**Volume per atom and density for crystals that contain gold**

This table holds volume per atom and density of 7 crystals that contain gold. None of it is measured. I calculated everything with revPBE in VASP 6.6.1. The mean atomic mass follows from the formula alone.

\begin{tabular}{lrrrr}
\hline
crystal & structure & mean atomic mass (u) & volume per atom (Å³) & density (g/cm³) \\
\hline
In2Au & antifluorite & 142 & 25.85 & 9.1 \\
Au2Pb & cubic Laves & 200 & 22.77 & 14.6 \\
SrAuSi3 & I4mm & 74 & 20.05 & 6.1 \\
Al2Au & antifluorite & 84 & 18.76 & 7.4 \\
Ta3Au2AsO13 & P1 & 64 & 16.21 & 6.6 \\
CuAu & R-3m & 130 & 15.64 & 13.8 \\
Cu3Au & Cu3Au type & 97 & 13.85 & 11.6 \\
\hline
\end{tabular}

Where the mean atomic mass is higher, the density is mostly higher as well. One exception: In2Au has a higher mean atomic mass than CuAu, 142 u against 130 u, but its density is lower, 9.1 g/cm³ against 13.8 g/cm³. In2Au is less dense than CuAu even though its atoms are heavier. They take up more room: 25.85 Å³ per atom against 15.64 Å³. Since density is mean atomic mass over volume per atom, that accounts for the difference. Au2Pb has the highest density in the table, 14.6 g/cm³. SrAuSi3 has the lowest, 6.1 g/cm³.